### Calculated c-axis phonon-limited hole mobility at 300 K, volume per atom and minimum direct gap of crystals that contain aluminium

We consider here 8 crystals that contain aluminium, whose c-axis phonon-limited hole mobility at 300 K, volume per atom and minimum direct gap were computed with r2SCAN in VASP 6.6.1 and are listed in the table that follows. For the mobility, the bands were fitted to HSE06 in VASP, and the electron–phonon couplings come from a GGA in Quantum ESPRESSO. The mean atomic mass requires no calculation, being determined by the composition.

| crystal | structure | c-axis phonon-limited hole mobility at 300 K (cm²/(V s)) | mean atomic mass (u) | volume per atom (Å³) | minimum direct gap (eV) |
|---|---|---|---|---|---|
| Al2GaAs2P | I-4m2 | 211.68 | 50.8 | 22.0 | 1.82 |
| AlGa2InP4 | P-4m2 | 159.76 | 50.6 | 21.6 | 1.76 |
| Al3AsP2 | I-4m2 | 133.82 | 36.3 | 21.2 | 2.22 |
| Al2BAsP2 | I-4m2 | 378.63 | 33.6 | 18.1 | 1.13 |
| AlGaBP3 | P3m1 | 87.71 | 33.4 | 17.5 | 1.30 |
| SrAl2C2 | P-3m1 | 34.39 | 33.1 | 14.1 | 1.69 |
| Al2CS | I-42d | 45.60 | 24.5 | 15.2 | 2.07 |
| CaAl2C2 | P-3m1 | 51.45 | 23.6 | 13.0 | 2.21 |

Of the crystals in the table, Al2BAsP2 has the highest c-axis phonon-limited hole mobility at 300 K, at 378.63 cm²/(V s), and SrAl2C2 the lowest, at 34.39 cm²/(V s). In most cases, the crystal with the higher c-axis phonon-limited hole mobility at 300 K of a given pair is also the one with the larger volume per atom. Compare Al2BAsP2 with AlGa2InP4: the c-axis phonon-limited hole mobility at 300 K is higher for Al2BAsP2 (378.63 cm²/(V s), against 159.76 cm²/(V s)), whereas the volume per atom is smaller (18.1 Å³, against 21.6 Å³). Averaged over the 3 crystals that contain arsenic, the c-axis phonon-limited hole mobility at 300 K is 241.38 cm²/(V s), compared with 75.78 cm²/(V s) for the others.